## Calculated density and mean nearest-neighbour distance of crystals of three elements

The table below lists the density and mean nearest-neighbour distance of 14 crystals of three elements, as calculated with AM05 in Quantum ESPRESSO 7.5.

\begin{tabular}{lrr}
\hline
crystal & density (g/cm³) & mean nearest-neighbour distance (Å) \\
\hline
NiPdAs (P-62m) & 9.8 & 2.42 \\
LiBiO3 (R-3c) & 7.2 & 1.96 \\
KBiO3 (R-3c) & 6.6 & 2.24 \\
AgNbO3 (P4mm) & 6.6 & 2.06 \\
YCoO3 (R-3c) & 6.5 & 1.96 \\
YGaN2 (P4/mmm) & 6.2 & 2.31 \\
Cd2TeSe (P-4m2) & 5.7 & 2.71 \\
SrCu2S2 (I4/mmm) & 5.4 & 2.51 \\
RbCdF3 (cubic perovskite) & 4.8 & 2.41 \\
Sc2SeO2 (I4/mmm) & 4.6 & 2.27 \\
KPdF3 (cubic perovskite) & 4.4 & 2.31 \\
Sc3InB (Pm-3m) & 4.3 & 2.51 \\
TiSiC2 (P-4m2) & 3.6 & 1.94 \\
Li8SO3 (Pm-3m) & 1.9 & 2.10 \\
\hline
\end{tabular}

The density and the mean nearest-neighbour distance do not appear to be related in any clear way here. In this set, the mean nearest-neighbour distance is largest for Cd2TeSe and smallest for TiSiC2, with values of 2.71 Å and 1.94 Å.